The values in the table were obtained from PBEsol calculations in GPAW and cover the ionisation energy and electron affinity of 6 films that contain antimony. The calculations started from crystal structures that had been relaxed with PBE.

| crystal | crystal structure | film | ionisation energy (eV) | electron affinity (eV) |
|---|---|---|---|---|
| Ga2SbAsP2(100) | Imm2 | 7.8 Å | 4.8 | 4.8 |
| GaAlSb2(11-20) | R3m | 6.6 Å | 4.8 | 4.7 |
| Bi2Sb2Te3Se3(010) | Cm | 6.3 Å | 4.7 | 4.4 |
| GaIn2SbAs2(010) | Imm2 | 19.6 Å | 4.6 | 4.4 |
| GaSb(110) | zinc blende | 6.6 Å | 4.5 | 4.4 |
| BaCd2Sb2(10-11) | P-3m1 | 7.5 Å | 3.9 | 3.3 |

Crystals with a higher ionisation energy mostly had a larger electron affinity as well. Ga2SbAsP2(100) gave the largest electron affinity of all the crystals listed (4.8 eV), and BaCd2Sb2(10-11) gave the smallest electron affinity (3.3 eV).